We used UPET 0.3.1 with PET-OMAD-S+D3(BJ) to calculate the lattice parameter c and mean nearest-neighbour distance of 8 crystals of space group P-62m. The table shows what came out.

| crystal | c (Å) | mean nearest-neighbour distance (Å) |
|---|---|---|
| GaB5N6 | 6.31 | 1.486 |
| ScB5N6 | 5.97 | 1.502 |
| Mg4AsCl5 | 5.07 | 2.484 |
| Mg4AsBr3Cl2 | 5.32 | 2.540 |
| Ca3Ag3AsP2 | 4.13 | 2.697 |
| Mg4AsBr5 | 5.34 | 2.590 |
| Ca3Ag3Sb2As | 4.36 | 2.819 |
| AlB5N6 | 6.26 | 1.482 |

- Crystals with a larger mean nearest-neighbour distance mostly have a smaller lattice parameter c.
- This does not hold for Mg4AsBr5 and Mg4AsCl5, though: the mean nearest-neighbour distance of Mg4AsBr5 is larger (2.590 Å compared with 2.484 Å), yet its lattice parameter c is larger than that of Mg4AsCl5 (5.34 Å compared with 5.07 Å).
- Of all the crystals in the table, Ca3Ag3Sb2As has the largest mean nearest-neighbour distance (2.819 Å) and AlB5N6 the smallest (1.482 Å).